# Computed maximum atomic spin moment, mean nearest-neighbour distance and formation energy in crystals that contain tungsten

Shown below are 6 crystals that contain tungsten with their maximum atomic spin moment, mean nearest-neighbour distance and formation energy. All values were calculated with LDA using the unnamed plane-wave code. Whether every one of these crystals can actually be made is not something these calculations reveal. Some are known only on paper.

| crystal | structure | max. spin moment of an atom (μB) | mean nearest-neighbour distance (Å) | formation energy (eV/atom) |
|---|---|---|---|---|
| TaReW2S8 | P-6m2 | 0.000 | 2.40 | -0.930 |
| ReW2MoS8 | P-6m2 | 0.000 | 2.38 | -0.902 |
| Ta2VWO8 | P2/m | 1.163 | 1.96 | -2.713 |
| Nb2VWO8 | P2/m | 0.976 | 1.94 | -2.678 |
| TaNbVWO8 | Pm | 1.025 | 1.94 | -2.697 |
| TiNbVWO8 | Cm | 0.995 | 1.87 | -2.743 |

The 3 crystals that contain niobium have a mean maximum atomic spin moment of 0.999 μB, compared with 0.388 μB for the others. There is a tendency for the maximum atomic spin moment to be smaller where the formation energy is higher. The trend does not hold everywhere. Compared with TiNbVWO8, Ta2VWO8 has a higher formation energy (-2.713 eV/atom against -2.743 eV/atom), but its maximum atomic spin moment is larger (1.163 μB against 0.995 μB).